Listed here are 9 crystals of space group P4/mmm together with their minimum direct gaps. The values come from rSCAN calculations run in VASP 6.6.1. The structures used here come from an earlier relaxation with LDA. The mean atomic mass in the table follows from the chemical formula alone.

```
crystal,mean atomic mass (u),minimum direct gap (eV)
Li5AlTeN2,24.14,0.81
ScAlN2,24.99,1.05
Li5GaTeN2,28.89,0.84
Li5InTeN2,33.90,1.34
La2ScAlO6,44.58,3.41
ScInN2,46.95,1.48
Ba2HfTiO6,59.70,2.94
Ba2ZrHfO6,64.04,4.04
Ba2HfPbO6,75.63,2.56
```

The minimum direct gap ranges from 0.81 eV for Li5AlTeN2 to 4.04 eV for Ba2ZrHfO6. In most cases, a crystal whose minimum direct gap is larger also has a higher mean atomic mass. Compare La2ScAlO6 with Ba2HfPbO6: the minimum direct gap is 3.41 eV for La2ScAlO6 and 2.56 eV for Ba2HfPbO6, so La2ScAlO6 has the larger minimum direct gap. Its mean atomic mass, however, is lower, 44.58 u against 75.63 u. The minimum direct gap grows steadily as one element is replaced by the next heavier member of its group (Li5AlTeN2 0.81 eV, Li5GaTeN2 0.84 eV, Li5InTeN2 1.34 eV).